Reading a table of films with (101) faces: density of states near the Fermi level and mean nearest-neighbour distance

For this exercise we take 9 films with (101) faces and tabulate their density of states near the Fermi level and mean nearest-neighbour distance. Every value was calculated with r2SCAN, using the unnamed code.

| crystal | crystal structure | film | DOS within 0.2 eV of the Fermi level (states/eV per atom) | mean nearest-neighbour distance (Å) |
|---|---|---|---|---|
| ZnPd(101) | – | 9 Å, Zn at the surface | 0.31 | 2.592 |
| Ti2Pd(101) | I4/mmm | 11.8 Å | 0.93 | 2.677 |
| Ta3WMo2(101) | P4/mmm | 9.1 Å | 0.80 | 2.690 |
| TiAu4(101) | I4/m | 6.7 Å | 0.67 | 2.690 |
| Nb8Au(101) | I4/mmm | 9.5 Å | 1.06 | 2.721 |
| Zr2Al(101) | I4/mcm | 8.5 Å | 1.07 | 2.812 |
| Th2Cu(101) | – | 9 Å, Cu at the surface | 1.24 | 2.891 |
| Th3Ge2(101) | P4/mbm | 3.6 Å | 1.24 | 2.914 |
| Th4CuAu(101) | – | 9 Å, Au at the surface | 1.20 | 2.969 |

Of the crystals listed, 3 contain thorium. Their mean density of states near the Fermi level is 1.23 states/eV per atom, against 0.81 states/eV per atom for the others. Crystals with a higher density of states near the Fermi level tend, on the whole, to have a larger mean nearest-neighbour distance as well. This does not hold for every pair. Although the density of states near the Fermi level of Ti2Pd(101) (0.93 states/eV per atom) is higher than that of TiAu4(101) (0.67 states/eV per atom), the mean nearest-neighbour distance of Ti2Pd(101) is smaller: 2.677 Å against 2.690 Å.